Ionisation energy, minimum direct gap and electron affinity of single layers

VASP calculations with TPSS gave the ionisation energy, minimum direct gap and electron affinity of the 12 single layers tabulated below. Geometries come from a prior relaxation with PBE+D3(BJ).

| crystal | ionisation energy (eV) | minimum direct gap (eV) | electron affinity (eV) |
|---|---|---|---|
| ZrSnS4 | 6.615 | 1.02 | 6.25 |
| SnSeS | 6.199 | 1.17 | 5.18 |
| BiSbTeSe2 | 5.649 | 1.31 | 4.66 |
| Bi2Se3 | 6.011 | 1.35 | 5.00 |
| Bi2Te3 | 5.426 | 1.37 | 4.29 |
| MoSe2 | 5.361 | 1.57 | 3.79 |
| MoS2 | 5.967 | 1.80 | 4.17 |
| WMoS4 | 5.851 | 1.81 | 4.04 |
| SnS2 | 6.828 | 1.94 | 5.16 |
| Mg2SnBr6 | 6.365 | 3.39 | 3.39 |
| CdMoTeO6 | 8.113 | 3.39 | 4.76 |
| AlCl3 | 7.999 | 5.87 | 2.13 |

Crystals with a larger minimum direct gap mostly have a smaller electron affinity. CdMoTeO6 is an exception: its minimum direct gap is larger than that of MoSe2 (3.39 eV against 1.57 eV), yet its electron affinity is larger (4.76 eV against 3.79 eV). The electron affinity ranges from 2.13 eV for AlCl3 to 6.25 eV for ZrSnS4.